None of the numbers in this table were measured. They are the Young's modulus, refractive index and minimum direct gap of 6 crystals that contain sulfur, computed with LDA in Quantum ESPRESSO.

```json
[
  {"crystal": "Ag3AuS2 (R32)", "Young's modulus (GPa)": 20.0, "long-wavelength refractive index": 3.20, "minimum direct gap (eV)": 1.4},
  {"crystal": "LiBS2 (P3m1)", "Young's modulus (GPa)": 62.5, "long-wavelength refractive index": 2.53, "minimum direct gap (eV)": 1.3},
  {"crystal": "BaS (rock salt)", "Young's modulus (GPa)": 70.1, "long-wavelength refractive index": 2.27, "minimum direct gap (eV)": 2.0},
  {"crystal": "SrS (rock salt)", "Young's modulus (GPa)": 91.9, "long-wavelength refractive index": 2.23, "minimum direct gap (eV)": 2.6},
  {"crystal": "ZnS (zinc blende)", "Young's modulus (GPa)": 97.3, "long-wavelength refractive index": 2.49, "minimum direct gap (eV)": 2.1},
  {"crystal": "Be3CdSe3S (R3m)", "Young's modulus (GPa)": 98.2, "long-wavelength refractive index": 2.54, "minimum direct gap (eV)": 2.5}
]
```

Of all the crystals in the table, SrS has the largest minimum direct gap, at 2.6 eV, and LiBS2 has the smallest, at 1.3 eV. As a rule of thumb, the Young's modulus follows the minimum direct gap here. A crystal whose minimum direct gap is larger mostly has a Young's modulus that is higher. Compare Ag3AuS2 and LiBS2: the minimum direct gap is larger for Ag3AuS2 (1.4 eV, against 1.3 eV), while the Young's modulus is lower (20.0 GPa, against 62.5 GPa).